### Table of effective electron mass, band gap and mean nearest-neighbour distance: crystals that contain magnesium

I computed the effective electron mass, band gap and mean nearest-neighbour distance for 16 crystals that contain magnesium with PBEsol, using VASP, and collect the results in the following table. Unlike the other columns, the mean atomic mass comes from the formula and not from any calculation.

```
crystal       structure  electron mass (mₑ)  band gap (eV)  mean nearest-neighbour distance (Å)  mean atomic mass (u)
CsKMgS2           P-4m2               0.409          1.993                               2.8629                  52.1
Mg3ZnTe4             Cm               0.161          1.630                               2.7096                  81.1
Mg4Te3Se           P3m1               0.198          1.933                               2.7002                  69.9
MgZn7Te8             Pm               0.096          1.269                               2.6375                  93.9
MgCd4HgSe4S2         Cm               0.075          0.640                               2.5544                  87.9
Mg5Cd3S8           P222               0.217          2.297                               2.4595                  44.7
Sr2Mg3As2O2      I4/mmm               0.294          1.189                               2.4497                  47.8
MgGa2Se2S2           C2               0.210          2.216                               2.3483                  55.1
MgZn3S4            P3m1               0.183          2.258                               2.3342                  43.6
Mg4HfN4           P-43m               0.376          2.354                               2.1041                  36.9
Sr2MgSn2O7      P-42_1m               0.382          2.277                               2.0423                  45.7
MgSc2O4             R3m               0.810          2.870                               2.0148                  25.5
MgZn3F8            Immm               0.458          3.938                               2.0070                  31.0
Mg2Pd3O8         P6_3mc               1.364          0.782                               1.9811                  38.1
Mg3Al2Si3N8          Pm               0.374          2.630                               1.8128                  20.2
LiMgAgC2O6           R3               0.872          2.358                               1.5187                  23.6
```

Crystals with a larger effective electron mass mostly have a lower mean atomic mass. Not every pair follows this. For Mg2Pd3O8 the effective electron mass is 1.364 mₑ and for Mg3Al2Si3N8 it is 0.374 mₑ, so Mg2Pd3O8 has the larger effective electron mass, yet the mean atomic mass of Mg2Pd3O8, 38.1 u, is higher than that of Mg3Al2Si3N8, 20.2 u. Among these crystals, the effective electron mass of Mg2Pd3O8 is largest, at 1.364 mₑ, while that of MgCd4HgSe4S2 is smallest, at 0.075 mₑ.

These results say nothing about whether each crystal can be made. A few exist only on paper.